We calculated the density and volume per atom of 10 crystals that contain cadmium with B1WC. The runs were done in VASP. The table below collects the results. The mean atomic mass column requires no calculation. The formula alone determines it.

```
crystal,structure,density (g/cm³),mean atomic mass (u),volume per atom (Å³)
MnCdTe2,P-4m2,5.39,105.64,32.54
ZnCd3TeSe2S,Amm2,5.54,90.03,26.97
CdTe,zinc blende,5.86,120.00,34.00
CdTe,wurtzite,5.87,120.00,33.93
ZnCdO2,Cm,6.37,52.45,13.68
ZnCd5O6,P31m,6.57,60.29,15.23
CdO,wurtzite,6.64,64.20,16.06
HgCdTe2,P3m1,6.94,142.05,34.01
ZnCdSn2O6,R3,7.25,51.12,11.70
CdSnO3,R3c,7.58,55.82,12.23
```

At 34.01 Å³, HgCdTe2 shows the largest volume per atom of the set. ZnCdSn2O6 shows the smallest, with 11.70 Å³. A larger volume per atom usually goes with a higher mean atomic mass in this set.

An exception appears for ZnCdO2 and CdSnO3. Their volumes per atom are 13.68 Å³ and 12.23 Å³, so the volume per atom of ZnCdO2 is larger. Their mean atomic masses are 52.45 u and 55.82 u, so the mean atomic mass of ZnCdO2 is lower. We separate the 5 crystals that contain tellurium from the rest. Their mean volume per atom is 32.29 Å³, against 13.78 Å³ for the others.